Band gaps for crystals that contain indium

For 19 crystals that contain indium, the band gaps were calculated in ABINIT at the PBE level and are listed in the table. Before these calculations, all structures had been relaxed with PBEsol. Only the mean atomic mass is not a calculated value. It is derived from the formula.

```
crystal,band gap (eV),mean atomic mass (u)
ScInB2O6 (R-3),4.197,28
Al2GaInO6 (Cm),2.680,33
InCuO2 (P6_3/mmc),0.375,53
ScAl2InN4 (Imma),1.917,34
InN (zinc blende),0.000,64
GaInAsP (Pmn2_1),0.545,73
Al2In4As3P3 (Pmm2),0.707,69
ScInN2 (R3m),1.351,47
AlGa2InAs4 (R3m),0.247,73
GaInN2 (P3m1),0.397,53
GaInSbAs (Pmn2_1),0.000,95
In2AsP (Pmn2_1),0.166,84
GaIn2P3 (P3m1),0.598,65
Sc2Al2GaInN6 (P4mm),0.584,34
Cs2InAgBrCl5 (I4mm),0.704,75
Ga3InN4 (P3m1),0.794,48
ScGa2InO6 (P-3m1),2.212,40
ScAlInN3 (I4mm),0.862,38
InBN2 (P3m1),0.868,38
```

The mean atomic mass and the band gap tend to move in opposite directions: where the mean atomic mass is higher, the band gap is usually smaller. An exception appears with Cs2InAgBrCl5, whose mean atomic mass of 75 u exceeds that of InCuO2 (53 u). Its band gap, 0.704 eV, is nevertheless larger than that of InCuO2, 0.375 eV. ScInN2 and Sc2Al2GaInN6 form a further exception. ScInN2's mean atomic mass is higher, at 47 u against 34 u, and still its band gap is larger: 1.351 eV against 0.584 eV for Sc2Al2GaInN6. Crystals that contain oxygen (4 of them) average 2.366 eV in band gap, compared with 0.649 eV for the remaining entries.

Measured band gaps are usually larger than those from PBE.